## Crystals of three elements: minimum direct gap and effective electron mass

This table contains 12 crystals of three elements with their minimum direct gap and effective electron mass, calculated with PBE in CP2K. Mean atomic masses are obtained from the formulas and are independent of the calculations.

```
crystal,minimum direct gap (eV),mean atomic mass (u),electron mass (mₑ)
Cs5NaSe3 (P-62m),1.1,102.7,0.302
Li4AgI5 (R-3m),2.9,77.0,0.611
Pb2SO5 (C2/m),3.2,65.8,0.562
Sr3Hf2O7 (I4/mmm),4.0,61.0,0.509
Zr3HfS8 (P1),1.0,59.1,0.621
Zr3HfS8 (Pm),1.2,59.1,0.365
Ca3Se2S (P-6m2),3.0,51.7,0.542
AlIn2N3 (I-4m2),0.4,49.8,0.071
Ga4InN5 (R3m),0.5,46.4,0.090
NbAsO4 (Pnna),2.8,38.6,1.041
VInO4 (Cmmm),0.5,38.3,0.778
CaZrO3 (cubic perovskite),3.6,35.9,0.507
```

- Minimum direct gap: maximum 4.0 eV for Sr3Hf2O7, minimum 0.4 eV for AlIn2N3.
- In this table, effective electron mass does not follow minimum direct gap in any clear way.
- Mean minimum direct gap: 0.5 eV for the 3 crystals that contain indium, 2.5 eV for the rest.